This table collects calculated values of surface energy and band gap for 7 films that contain hydrogen. The calculations used PBEsol as implemented in FLEUR MaX-R8.1.

| crystal | crystal structure | film | surface energy (J/m²) | band gap (eV) |
|---|---|---|---|---|
| NaH(001) | rock salt | 16.8 Å | 0.23 | 3.5 |
| BaHCl(100) | P4/nmm | 10.9 Å | 0.49 | 3.3 |
| LaH2F(11-20) | P6/mmm | 4.1 Å | 0.52 | 3.1 |
| CaH2(010) | Pnma | 7.1 Å | 0.75 | 3.0 |
| BaH2(001) | Pnma | 7.8 Å | 0.50 | 2.6 |
| Ca2HN(10-10) | P-3m1 | 12.0 Å | 0.87 | 0.8 |
| NiH(001) | rock salt | 7.3 Å | 1.55 | 0.0 |

- Crystals with a larger band gap tend to have a lower surface energy.
- One exception is LaH2F(11-20). Its band gap of 3.1 eV exceeds the 2.6 eV of BaH2(001), but its surface energy (0.52 J/m²) is higher than that of BaH2(001) (0.50 J/m²).
- The surface energy is highest for NiH(001) (1.55 J/m²). It is lowest for NaH(001) (0.23 J/m²).